## Calculated mean nearest-neighbour distance, density of states near the Fermi level and work function for films with (010) faces that contain molybdenum

This table records the mean nearest-neighbour distance, density of states near the Fermi level and work function obtained for 8 films with (010) faces that contain molybdenum. All values were calculated with LDA in VASP.

| crystal | crystal structure | film | mean nearest-neighbour distance (Å) | DOS within 0.2 eV of the Fermi level (states/eV per atom) | work function (eV) |
|---|---|---|---|---|---|
| W3Mo(010) | Cmmm | 8.9 Å | 2.65 | 0.721 | 5.02 |
| TaMo4(010) | Fmmm | 8.9 Å | 2.66 | 0.909 | 4.89 |
| NbWMo(010) | Fmm2 | 9.0 Å | 2.69 | 0.731 | 4.84 |
| TiTaNbMo3(010) | Cmm2 | 9.1 Å | 2.68 | 1.032 | 4.83 |
| Ti3Mo2Si5(010) | – | 10 Å, Mo at the surface | 2.60 | 0.892 | 4.57 |
| W2MoSi5Ge(010) | Fmm2 | 20.4 Å | 2.55 | 0.348 | 4.57 |
| TiMoSi2(010) | P2_1/m | 4.0 Å | 2.50 | 0.747 | 4.54 |
| Ta2W3MoSi3(010) | – | 9 Å, Mo at the surface | 2.50 | 0.818 | 4.41 |

Crystals with a larger work function mostly had a larger mean nearest-neighbour distance as well. W3Mo(010) and NbWMo(010) did not follow this tendency. W3Mo(010) had the larger work function of the two (5.02 eV against 4.84 eV), but its mean nearest-neighbour distance of 2.65 Å was smaller than the 2.69 Å of NbWMo(010).